### Crystals that contain selenium: shear modulus and band gap

We calculated the shear modulus and band gap of 18 crystals that contain selenium with PBEsol. The runs were done in the unnamed code. The table shows the results.

| crystal | shear modulus (GPa) | band gap (eV) |
|---|---|---|
| Be4CdSe4S (Imm2) | 41.5 | 2.2 |
| MnSe (Cmc2_1) | 10.9 | 1.3 |
| LiGa2AgSe4 (I-4) | 18.0 | 1.2 |
| K2SeS2 (Cmc2_1) | 12.8 | 1.0 |
| Lu2Se3 (Immm) | 29.9 | 0.9 |
| Li2YSbTe2Se2 (P2/m) | 23.1 | 0.6 |
| Al2Se3 (Immm) | 39.9 | 0.3 |
| Zn2Cd4Te3Se3 (Cm) | 17.1 | 0.2 |
| PtSnSe4 (Imma) | 22.8 | 0.2 |
| Pb3SeS2 (Immm) | 31.5 | 0.2 |
| InAgTeSe (Pmm2) | 13.8 | 0.0 |
| Ta4SeS3N4 (I4mm) | 70.2 | 0.0 |
| FeCu3Se2S2 (Cmm2) | 20.3 | 0.0 |
| LiIn2BiSe2 (I-4m2) | 13.2 | 0.0 |
| HgCdSe2 (Cm) | 14.6 | 0.0 |
| ZnHg3Se4 (Cm) | 16.1 | 0.0 |
| CuSe (zinc blende) | 10.7 | 0.0 |
| Ti2FeSe2S2 (C2/m) | 82.0 | 0.0 |

The shear modulus varies without a clear pattern as the band gap changes. The largest value of the shear modulus is 82.0 GPa, for Ti2FeSe2S2. The smallest is 10.7 GPa, for CuSe. The 6 crystals that contain sulfur have a mean shear modulus of 43.0 GPa. The others have a mean of 19.2 GPa.